Here we look at 6 antimony-doped crystals that contain oxygen. For each one, the table gives the maximum atomic spin moment and maximum gap near the Fermi level as calculated with PBEsol using VASP 6.6.1. The structures used here were relaxed beforehand with a different method, PBE.

```json
[
  {"crystal": "Si3GeO8", "crystal structure": "Immm", "defect": "Sb-doped, cell of 48 atoms", "max. spin moment of an atom (μB)": 0.3, "max. gap near the Fermi level (eV)": 2.201},
  {"crystal": "ZrHfGe2O8", "crystal structure": "I-4", "defect": "Sb-doped, cell of 24 atoms", "max. spin moment of an atom (μB)": 0.2, "max. gap near the Fermi level (eV)": 1.888},
  {"crystal": "Sc2Si2O7", "crystal structure": "C2/m", "defect": "Sb-doped, cell of 33 atoms", "max. spin moment of an atom (μB)": 0.2, "max. gap near the Fermi level (eV)": 1.914},
  {"crystal": "ZrO2", "crystal structure": "P4_2/nmc", "defect": "Sb-doped, cell of 24 atoms", "max. spin moment of an atom (μB)": 0.2, "max. gap near the Fermi level (eV)": 1.849},
  {"crystal": "MgTiO3", "crystal structure": "R-3", "defect": "Sb-doped, cell of 40 atoms", "max. spin moment of an atom (μB)": 0.2, "max. gap near the Fermi level (eV)": 1.871},
  {"crystal": "HfSi2SnO8", "crystal structure": "I-4m2", "defect": "Sb-doped, cell of 48 atoms", "max. spin moment of an atom (μB)": 0.3, "max. gap near the Fermi level (eV)": 1.192}
]
```

Among these crystals, Sb-doped Si3GeO8 has the largest maximum gap near the Fermi level (2.201 eV). The smallest value, 1.192 eV, is found for Sb-doped HfSi2SnO8. It is worth checking whether maximum atomic spin moment and maximum gap near the Fermi level are related. For these crystals, no clear link can be seen.